**Mean nearest-neighbour distance and density of crystals of space group C2/m that contain oxygen**

The table lists mean nearest-neighbour distance and density for 7 crystals of space group C2/m that contain oxygen, calculated with PET-OMat-S in UPET. Mean atomic mass is not a calculated result. It follows from the formula.

| crystal | mean nearest-neighbour distance (Å) | mean atomic mass (u) | density (g/cm³) |
|---|---|---|---|
| TiO2 | 1.866 | 26.6 | 3.615 |
| LuScMn4O8 | 2.013 | 40.5 | 5.346 |
| HfTi3O8 | 1.977 | 37.5 | 5.570 |
| HfO2 | 1.999 | 70.2 | 7.950 |
| Li2TaMn3O8 | 1.950 | 34.8 | 5.064 |
| SnO | 2.220 | 67.4 | 5.993 |
| ZrO2 | 2.016 | 41.1 | 4.516 |

As a rule, the density is higher in crystals whose mean atomic mass is higher. The tendency does not hold for ZrO2 and HfTi3O8. Despite a higher mean atomic mass (41.1 u against 37.5 u), ZrO2 has a lower density, 4.516 g/cm³ against 5.570 g/cm³. ZrO2 is less dense than HfTi3O8 although its atoms are heavier. The reason is space: its volume per atom is 15.104 Å³, against 11.182 Å³ for HfTi3O8. Density is mean atomic mass over volume per atom, so the extra room decides it. The highest density in the table belongs to HfO2 (7.950 g/cm³), the lowest to TiO2 (3.615 g/cm³). In the series TiO2 3.615 g/cm³, ZrO2 4.516 g/cm³, HfO2 7.950 g/cm³, each step down the group gives a higher value of density.